The 17 crystals that contain magnesium in the table below were treated with PBEsol in Quantum ESPRESSO, and their calculated mean nearest-neighbour distance and band gap are listed. The mean atomic mass is not a calculated quantity but follows directly from the chemical formula.

| crystal | mean atomic mass (u) | mean nearest-neighbour distance (Å) | band gap (eV) |
|---|---|---|---|
| MgZn3Ge4O12 (C2) | 35.1 | 1.81 | 2.124 |
| MgSiO3 (Pnma) | 20.1 | 1.84 | 5.792 |
| Mg4VN4 (P-43m) | 22.7 | 2.04 | 0.000 |
| K2MgF4 (I4/mmm) | 25.5 | 2.17 | 6.599 |
| Mg2MoN2Cl (P-6m2) | 34.7 | 2.17 | 0.000 |
| CaMgF4 (P4/mmm) | 23.4 | 2.22 | 6.242 |
| Mg3NCl3 (Pm-3m) | 27.6 | 2.44 | 2.436 |
| MgCuP (Pnma) | 39.6 | 2.45 | 0.000 |
| Mg2TeS (Pmn2_1) | 52.1 | 2.53 | 1.722 |
| MgZnCu2 (Heusler) | 54.2 | 2.59 | 0.000 |
| Mg3AsP (Pmm2) | 35.8 | 2.61 | 1.179 |
| MgCd2S3 (Immm) | 57.6 | 2.64 | 0.558 |
| Mg5HgTe4Se2 (P3m1) | 82.5 | 2.68 | 0.639 |
| MgTe (R3m) | 76.0 | 2.79 | 2.374 |
| MgSc2AlAg4 (P4/nmm) | 71.6 | 2.83 | 0.000 |
| MgCdAg2 (P4/mmm) | 88.1 | 2.86 | 0.000 |
| Mg2Sn (antifluorite) | 55.8 | 2.91 | 0.000 |

The mean nearest-neighbour distance and the mean atomic mass broadly increase together across the table. The comparison of CaMgF4 with MgZn3Ge4O12 runs counter to this trend. Although CaMgF4 has the larger mean nearest-neighbour distance of the two (2.22 Å against 1.81 Å), its mean atomic mass is lower (23.4 u against 35.1 u). Mg2Sn shows the largest mean nearest-neighbour distance (2.91 Å) and MgZn3Ge4O12 the smallest (1.81 Å).

It should be borne in mind that some of these crystals are purely hypothetical, and calculations of this type do not reveal which of them can be made.